## Results for crystals with the cubic perovskite structure: bulk moduli

The table lists bulk moduli for 7 crystals with the cubic perovskite structure, calculated with PBE+SOC in the unnamed plane-wave code. Only the mean atomic mass is not a calculated quantity, as it is set by the formula.

| crystal | mean atomic mass (u) | bulk modulus (GPa) |
|---|---|---|
| BaSnO3 | 61 | 133 |
| CsPbBr3 | 116 | 18 |
| CsPbF3 | 79 | 39 |
| PbTiO3 | 61 | 173 |
| CsPbI3 | 144 | 14 |
| BaZrO3 | 55 | 150 |
| LaAlO3 | 43 | 192 |

- The highest bulk modulus belongs to LaAlO3 (192 GPa), the lowest to CsPbI3 (14 GPa).
- A higher mean atomic mass mostly goes with a lower bulk modulus.
- Compared with BaZrO3, PbTiO3 has a higher mean atomic mass (61 u, 55 u) and still a higher bulk modulus (173 GPa, 150 GPa).